**Crystals of the CsCl type: density and lattice parameter a**

For 12 crystals of the CsCl type, the density and lattice parameter a were calculated with PBEsol, using VASP, and the results are collected in the table. The mean atomic mass in the table is not a calculated result but follows directly from the formula.

| crystal | density (g/cm³) | a (Å) | mean atomic mass (u) |
|---|---|---|---|
| SiC | 3.7 | 2.620 | 20.0 |
| TiTe | 7.5 | 3.379 | 87.7 |
| LuCd | 10.1 | 3.612 | 143.7 |
| MnRh | 9.8 | 2.990 | 78.9 |
| NbAs | 8.7 | 3.181 | 83.9 |
| AlFe | 6.0 | 2.846 | 41.4 |
| TiRu | 8.8 | 3.045 | 74.5 |
| EuS | 7.2 | 3.493 | 92.0 |
| BBi | 9.9 | 3.326 | 109.9 |
| MnAu | 13.4 | 3.151 | 126.0 |
| CsAu | 7.5 | 4.174 | 164.9 |
| LuPd | 11.9 | 3.395 | 140.7 |

In most pairs of crystals, the one with the larger lattice parameter a also has the higher mean atomic mass. The tendency does not hold for TiTe compared with MnAu. With 3.379 Å its lattice parameter a is larger than the 3.151 Å of MnAu, while its mean atomic mass of 87.7 u is lower than 126.0 u. No crystal here exceeds CsAu in lattice parameter a, which reaches 4.174 Å, and none falls below SiC, which comes to 2.620 Å.